### Computed band gap and mean nearest-neighbour distance, sheets that contain bismuth

We calculate the band gap and mean nearest-neighbour distance of 19 sheets that contain bismuth with PBEsol, using SIESTA, and collect the results in the table below.

\begin{tabular}{lrr}
\hline
crystal & band gap (eV) & mean nearest-neighbour distance (Å) \\
\hline
GeBiSbSe4 & 0.73 & 2.83 \\
ZrGeBi2Br2 & 0.00 & 2.83 \\
GeSnBi4Se8 & 0.00 & 2.84 \\
GeBiSbTeSe3 & 0.98 & 2.86 \\
Bi2Te3 & 1.01 & 3.10 \\
BiSb3Te6 & 0.79 & 3.03 \\
ZrHfBi2Br2 & 0.00 & 2.82 \\
TaBiSe4 & 0.00 & 2.63 \\
GeBi2Te3Se & 0.21 & 2.97 \\
BiIO & 1.45 & 2.70 \\
Bi2IBrCl4 & 2.96 & 2.79 \\
Bi3SbSe6 & 0.77 & 2.88 \\
ZrSnBi2Br2 & 0.00 & 2.89 \\
BiSbTe2Se & 0.76 & 3.02 \\
Bi2BrCl5 & 3.26 & 2.76 \\
BiSb3S6 & 0.69 & 2.70 \\
Bi4Se5S & 0.94 & 2.88 \\
ZrTiBi2Br2 & 0.00 & 2.76 \\
BiSb3Se6 & 0.63 & 2.84 \\
\hline
\end{tabular}

The band gap does not follow the mean nearest-neighbour distance in any clear way here. The mean nearest-neighbour distance ranges from 2.63 Å for TaBiSe4 to 3.10 Å for Bi2Te3.